### Data: Young's modulus, density and minimum direct gap of crystals that contain indium

Below are Young's modulus, density and minimum direct gap for 9 crystals that contain indium. The values were computed with r2SCAN+rVV10, using VASP 6.6.1.

```
crystal	structure	Young's modulus (GPa)	density (g/cm³)	minimum direct gap (eV)
Sc2AlInN4	Cmmm	368	5.46	1.3
GaIn3N4	P-43m	166	6.78	0.3
Al2In2SbP3	Pm	91	4.16	0.4
Al2In2AsP3	Pm	101	4.00	1.4
Sc2GaInN4	Cmmm	332	6.09	1.1
InAgO2	R-3m	82	7.22	1.5
YAlIn2N4	P2/m	267	6.88	1.2
InAs	wurtzite	73	5.59	0.2
InAuO2	R-3m	95	9.73	1.4
```

Sc2AlInN4 has the highest Young's modulus in the table (368 GPa), InAs the lowest (73 GPa). Sorting by density gives no clear pattern in Young's modulus.